Overview of the calculated density, mean nearest-neighbour distance and formation energy of crystals that contain carbon

The table reports density, mean nearest-neighbour distance and formation energy for 15 crystals that contain carbon. These values were not measured but calculated, with revTPSS in VASP.

| crystal | structure | density (g/cm³) | mean nearest-neighbour distance (Å) | formation energy (eV/atom) |
|---|---|---|---|---|
| TaNbC2 | P4/mmm | 11.148 | 2.23 | −0.7254 |
| GeSn2Pb4C | P-4m2 | 7.558 | 2.67 | 0.7057 |
| Nb2AlC | P6_3/mmc | 6.471 | 2.35 | −0.6239 |
| Si2GeC3 | P3m1 | 4.225 | 1.89 | −0.1400 |
| HfNbC2 | P4/mmm | 10.491 | 2.26 | −0.9255 |
| W2C | Pbcn | 17.114 | 2.10 | −0.0926 |
| Ge8Sn3C | Pm | 5.553 | 2.37 | 0.2238 |
| TiNbC2 | P4/mmm | 6.419 | 2.19 | −0.8900 |
| Zn2Ni6C | Fm-3m | 8.833 | 2.01 | −0.2000 |
| Zr2VC3 | P-3m1 | 6.465 | 2.24 | −0.7982 |
| MgNi3C | Pm-3m | 6.548 | 2.04 | −0.1168 |
| HfTaC | P3m1 | 14.011 | 2.22 | −0.6940 |
| TiRuCN | R3m | 7.264 | 2.04 | −0.4407 |
| Ta2GaC | P6_3/mmc | 13.147 | 2.33 | −0.6258 |
| Si3Sn4C | Pm | 5.523 | 2.29 | 0.1871 |

A clear correlation between mean nearest-neighbour distance and formation energy is not found in the present data. The mean nearest-neighbour distance is largest for GeSn2Pb4C (2.67 Å) and smallest for Si2GeC3 (1.89 Å).